## Computed band gap and formation energy of crystals of space group I-4 that contain sulfur

I ran PBE calculations in Quantum ESPRESSO 7.5 for 8 crystals of space group I-4 that contain sulfur, and the table gives the resulting band gap and formation energy.

```
crystal    band gap (eV)  formation energy (eV/atom)
VCrS4              0.000                      −0.517
AuPS4              0.000                      −0.025
KIn2AgS4           0.917                      −0.642
Al2CuAgS4          1.558                      −0.780
MgZnCd2S4          1.735                      −0.877
Li2ZnSnS4          2.105                      −0.915
Sc2CdS4            2.363                      −1.355
Al2CdS4            2.692                      −0.980
```

Crystals with a larger band gap tend to have a lower formation energy, although the trend is not strict. An exception is Al2CdS4: its band gap (2.692 eV) is larger than that of Sc2CdS4 (2.363 eV), yet its formation energy (−0.980 eV/atom) is higher than that of Sc2CdS4 (−1.355 eV/atom). A mean band gap of 2.263 eV is found for the 3 crystals that contain cadmium, compared with 0.916 eV for the remainder.